The table below gives the change in volume per atom and density of states near the Fermi level of 9 point defects in crystals that contain zirconium, calculated with r2SCAN in VASP 6.6.1.

```
crystal,crystal structure,defect,change in volume (%),DOS within 0.4 eV of the Fermi level (states/eV per atom)
ZrV2,cubic Laves,25% Ti,-2.02,1.68
Zr2Fe,I4/mcm,25% Mn,0.31,1.05
Zr2TaC,P6_3/mmc,25% O,-0.91,0.76
ZrMo2,cubic Laves,6.25% W,-0.06,0.57
Zr6CN5,C2/m,6.67% As,3.76,0.29
ZrCuSi2,P4/nmm,12.5% Ta,-1.50,0.29
ZrN,NiAs type,5.56% C,0.46,0.26
Zr5HfN6,P-6m2,5.56% C,0.44,0.25
ZrHfN2,P-6m2,12.5% C,1.01,0.23
```

As a rule, the crystals with a higher density of states near the Fermi level have a smaller change in volume per atom, though the rule is not strict. The tendency does not hold everywhere. Take Zr2Fe with 25% Mn and ZrCuSi2 with 12.5% Ta: Zr2Fe with 25% Mn has the higher density of states near the Fermi level, 1.05 states/eV per atom against 0.29 states/eV per atom, but its change in volume per atom of 0.31 % is larger than the -1.50 % of ZrCuSi2 with 12.5% Ta. Look also at Zr6CN5 with 6.67% As and Zr5HfN6 with 5.56% C. The density of states near the Fermi level is higher for Zr6CN5 with 6.67% As, with 0.29 states/eV per atom against 0.25 states/eV per atom for Zr5HfN6 with 5.56% C. The change in volume per atom of Zr6CN5 with 6.67% As, however, is larger: 3.76 % for Zr6CN5 with 6.67% As against 0.44 % for Zr5HfN6 with 5.56% C.